Calculated Fermi velocities of crystals of the NiAs type

The Fermi velocities of 7 crystals of the NiAs type are given below. These values come from calculations with PBE in FLEUR MaX-R8.1. The mean atomic masses require no calculation. They are taken from the formulas.

```
crystal  mean atomic mass (u)  mean Fermi velocity (×10⁵ m/s)
AuHg                   198.78                           11.47
NiSb                    90.23                            5.90
ZrN                     52.62                            4.63
CdTe                   120.00                            4.48
NbC                     52.46                            4.14
CrTe                    89.80                            3.75
TmSb                   145.34                            0.49
```

The highest Fermi velocity in the table belongs to AuHg, at 11.47 ×10⁵ m/s. The lowest belongs to TmSb, at 0.49 ×10⁵ m/s. Does the mean atomic mass follow the Fermi velocity? For these crystals, no clear pattern emerges.